This table gives minimum direct gaps for 9 crystals that contain carbon. The values are not measured. They were calculated with PBE0@PBE, using GPAW. Before these calculations, the structures had been relaxed with r2SCAN, which is a different method. Only the mean atomic mass does not come from the calculations. It is computed from the formula.

```
crystal   structure  minimum direct gap (eV)  mean atomic mass (u)
Si7GeC8          Cm                      3.9                    23
CaP2C          R-3m                      2.2                    29
Si7SnC8          Cm                      3.2                    26
CaC2         I4/mmm                      4.5                    21
CaAs2C         R-3m                      2.0                    50
SrP2C          R-3m                      2.2                    40
Ba2Li2CS      P-6m2                      1.9                    55
LiCNO           R3m                      7.2                    12
Si7GeC8        P3m1                      5.0                    23
```

As a rule of thumb for this table, the higher the mean atomic mass, the smaller the minimum direct gap. Not every pair of crystals follows it. Si7GeC8 (P3m1) and CaC2 do not follow this tendency. Si7GeC8 (P3m1) has the higher mean atomic mass (23 u against 21 u), but its minimum direct gap is larger (5.0 eV against 4.5 eV). The largest minimum direct gap in the table belongs to LiCNO (7.2 eV), and the smallest to Ba2Li2CS (1.9 eV).